Computed maximum instantaneous d-shell moment and maximum lasting d-shell moment for crystals of three elements

Calculated values of maximum instantaneous d-shell moment and maximum lasting d-shell moment for 11 crystals of three elements are collected in the table. The calculations used PBEsol+DMFT in w2dynamics 1.1.5 on the bands of Quantum ESPRESSO 7.5. All structures come from an earlier relaxation with r2SCAN+D3(BJ), a different method. The calculations assume a paramagnet at 600 K. The mean atomic mass needs no calculation of the crystal, since the formula fixes it.

```
crystal   structure  max. instantaneous moment of a d shell (μB)  mean atomic mass (u)  max. lasting moment of a d shell (μB)
CuGeO3         Pmma                                          0.9                  36.8                                  0.865
CuSnO3         Pmma                                          1.0                  46.1                                  0.922
NbSnS4         P2/m                                          1.7                  56.6                                  0.226
Nb2WS6        P-6m2                                          1.7                  62.4                                  0.225
TaNbS4        P-3m1                                          1.7                  67.0                                  0.243
MoSeS           R3m                                          1.7                  69.0                                  0.000
NbVSe4          R3m                                          1.9                  76.6                                  0.681
TiTeSe       P2_1/m                                          1.5                  84.8                                  0.092
ZrTiTe4        P2/m                                          1.5                 108.2                                  0.131
HfNb2Te6      P-31m                                          1.8                 125.5                                  0.252
VPtTe4         P2/m                                          2.5                 126.1                                  2.028
```

The maximum lasting d-shell moment is largest for VPtTe4 (2.028 μB) and smallest for MoSeS (0.000 μB). The maximum instantaneous d-shell moment does not follow the maximum lasting d-shell moment in any clear way across these crystals.